### Crystals that contain manganese: Debye temperature and elastic constant C12

The table lists 10 crystals that contain manganese. For each one it gives the Debye temperature and elastic constant C12. All values were calculated with MEAM in LAMMPS 22 Jul 2025.

```
crystal            elastic Debye temperature (K)  C12 (GPa)
MnFe2 (CdI2 type)                            459         79
MnFe2Ni9 (P-3m1)                             461        126
Mn3Fe13 (P4/mmm)                             473        130
MnCo3 (P-6m2)                                428        140
MnFeCo3Ni3 (R-3m)                            463        143
MnFeNi6 (Fm-3m)                              441        146
MnFeCo3Ni3 (P4mm)                            452        151
MnFeNi2 (I-4m2)                              403        152
MnCo3 (R-3m)                                 336        153
MnFe2Co (P4mm)                               417        168
```

- MnFe2 has the lowest elastic constant C12 of all entries. MnFe2Co has the highest elastic constant C12.
- Crystals with a higher Debye temperature tend to have a lower elastic constant C12.
- Take Mn3Fe13 and MnFe2. The Debye temperature of Mn3Fe13 is higher (473 K vs. 459 K), but its elastic constant C12 is higher (130 GPa vs. 79 GPa). This goes against the trend.
- Compare MnFe2 and MnFeCo3Ni3 (R-3m). The Debye temperature is nearly equal (459 K and 463 K). The elastic constant C12, however, is 79 GPa and 143 GPa.